**Sheets that contain chlorine and their ionisation energy, mean nearest-neighbour distance, electron affinity and minimum direct gap**

The table lists the ionisation energy, mean nearest-neighbour distance, electron affinity and minimum direct gap of 6 sheets that contain chlorine, calculated with PBEsol+D3(BJ) in GPAW 26.7.0.

\begin{tabular}{lrrrrr}
\hline
crystal & form & ionisation energy (eV) & mean nearest-neighbour distance (Å) & electron affinity (eV) & minimum direct gap (eV) \\
\hline
In2NCl & single layer & 5.6 & 2.17 & 4.40 & 1.2 \\
BiCl3 & single layer & 7.6 & 2.71 & 4.25 & 3.4 \\
Ga2NCl & single layer & 5.8 & 2.01 & 3.46 & 2.3 \\
BeCl2 & 2 layers & 7.5 & 2.23 & 1.73 & 6.2 \\
CdCl2 & single layer & 7.8 & 2.61 & 3.83 & 4.0 \\
Al2NCl & single layer & 5.4 & 1.94 & 2.96 & 2.5 \\
\hline
\end{tabular}

In most cases, the crystals with the higher ionisation energy also have the larger minimum direct gap. A departure from this pattern appears for In2NCl and Al2NCl. The ionisation energy is higher for In2NCl (5.6 eV) than for Al2NCl (5.4 eV), yet the minimum direct gap is smaller for In2NCl (1.2 eV) than for Al2NCl (2.5 eV). Averaged over the 3 crystals that contain nitrogen, the minimum direct gap is 2.0 eV, against 4.5 eV for the rest.